This covers 9 films with (0001) faces. For each one the table gives surface energy and mean nearest-neighbour distance, calculated with PET-OMAD-S in UPET.

```
crystal,crystal structure,film,surface energy (J/m²),mean nearest-neighbour distance (Å)
Ti3Ag(0001),P6_3/mmc,4.8 Å,1.75,2.71
GaMoSi(0001),P3_212,13.2 Å,2.17,2.55
Cu(0001),hcp,4.2 Å,1.63,2.50
GaAs(0001),R-3m,6.7 Å,0.77,2.41
ZrCu2P2(0001),P-3m1,6.1 Å,0.83,2.30
Lu2O3(0001),P-3m1,5.7 Å,0.37,2.25
GaInO3(0001),R-3,9.4 Å,1.14,1.99
Al2O3(0001),R-3c,4.3 Å,1.91,1.75
SiO2(0001),P3_121,12.7 Å,2.34,1.60
```

SiO2(0001) has the highest surface energy, at 2.34 J/m². Lu2O3(0001) has the lowest, at 0.37 J/m². There is no clear trend between mean nearest-neighbour distance and surface energy in these crystals.